## Crystals that contain niobium, mean nearest-neighbour distance and density of states near the Fermi level

Computed with PBE (VASP): mean nearest-neighbour distance and density of states near the Fermi level for 7 crystals that contain niobium.

```
crystal             mean nearest-neighbour distance (Å)  DOS within 0.2 eV of the Fermi level (states/eV per atom)
Ba2NbPbO6 (P4/mmm)                                2.255                                                      0.087
NbV2CN2 (Pm)                                      1.974                                                      0.251
ZrTiNb2N4 (C2/m)                                  2.171                                                      0.346
NbTlSn2 (P6_3mc)                                  3.081                                                      0.569
TaNb2C3 (P-6m2)                                   2.274                                                      0.839
TiNbCoSi2 (I-4m2)                                 2.453                                                      0.980
YHfNbAl (Pmm2)                                    3.004                                                      1.225
```

The density of states near the Fermi level ranges from 0.087 states/eV per atom for Ba2NbPbO6 to 1.225 states/eV per atom for YHfNbAl. A higher density of states near the Fermi level usually goes with a larger mean nearest-neighbour distance. An exception: TiNbCoSi2 has a higher density of states near the Fermi level than NbTlSn2 (0.980 states/eV per atom, 0.569 states/eV per atom), and still its mean nearest-neighbour distance is smaller (2.453 Å, 3.081 Å).